Films with (010) faces compared by electron affinity, ionisation energy and minimum direct gap

The table lists the electron affinity, ionisation energy and minimum direct gap of 10 films with (010) faces, calculated with WC in GPAW. The crystal structures were relaxed beforehand with PBEsol.

```
crystal           crystal structure              film  electron affinity (eV)  ionisation energy (eV)  minimum direct gap (eV)
TiO2(010)                      Pbca            13.8 Å                    5.63                   7.803                      2.2
HfTiSe4(010)                     Pc            19.4 Å                    5.44                   5.692                      0.5
Al2Ga3AsP4(010)                  Cm             5.8 Å                    5.11                   5.456                      0.7
AlGaInP3(010)                    Cm             7.9 Å                    4.09                   5.425                      1.5
AlGaPN(010)                      Cm             5.2 Å                    3.95                   5.225                      1.3
GaIn2P3(010)                   Imm2            12.1 Å                    3.95                   5.081                      1.1
Si5Sn(010)                     Imm2  11.9 Å, H-capped                    3.61                   4.197                      0.6
Mg2ZnHg2Te5(010)                 Cm             4.5 Å                    3.33                   5.413                      2.1
ScAlInN3(010)                  Imm2             6.7 Å                    2.94                   4.458                      1.5
HfO2(010)                    P2_1/c            10.3 Å                    1.70                   3.621                      1.9
```

The electron affinity does not follow the minimum direct gap in any clear way here. Of all entries, TiO2(010) has the largest minimum direct gap, at 2.2 eV, while HfTiSe4(010) has the smallest, at 0.5 eV.